## Outward shift of the neighbours and maximum shift of a host atom across point defects in crystals that contain aluminium

Below you'll find 12 point defects in crystals that contain aluminium with their outward shift of the neighbours and maximum shift of a host atom. These are calculated values. The method was MACE-MPA-0+D3(BJ), run in MACE 0.3.16.

```
crystal,crystal structure,defect,mean outward shift of neighbours (Å),max. shift of a host atom (Å)
Al2Ga2BP5,R3m,"P vacancy (next to 3 B and 1 Ga), cell of 29 atoms",0.61,0.77
ScAlO3,C2/m,"O vacancy (4-fold site), cell of 29 atoms",0.16,0.19
AlGa2As3,I-4m2,"As-on-Ga antisite, cell of 30 atoms",0.05,0.05
Al2Se2BrCl,Pmm2,"Al vacancy (next to 2 Cl and 4 Se), −1.2% biaxial strain in the (001) plane, cell of 23 atoms",0.02,0.79
AlGa2In2As5,Cm,"Al-on-Ga antisite (site 2 of 2), cell of 30 atoms",-0.02,0.03
LiAlS2,R3m,"Al vacancy, cell of 27 atoms",-0.02,2.04
Al5GaSb2P4,Cm,"Al-on-Sb antisite (next to 3 Al and 1 Ga), cell of 24 atoms",-0.09,0.15
Al5GaN6,P31m,"N vacancy (site 2 of 3), cell of 35 atoms",-0.10,0.28
AlGa2SbP2,Imm2,"Ga vacancy (next to 4 P), −2.25% biaxial strain in the (001) plane, cell of 29 atoms",-0.15,0.16
AlGa2InO6,R3,"Al-on-In antisite, cell of 40 atoms",-0.18,0.25
Al3InN4,P-43m,"Al-on-In antisite, cell of 32 atoms",-0.20,0.20
Al2Ga4AsP5,Pmm2,"P vacancy (site 1 of 5), cell of 47 atoms",-0.43,0.46
```

Maximum shift of a host atom and outward shift of the neighbours don't seem to be related here in any clear way. The outward shift of the neighbours of the P vacancy in Al2Ga2BP5 is the largest here, 0.61 Å. The outward shift of the neighbours of the P vacancy in Al2Ga4AsP5 is the smallest, −0.43 Å.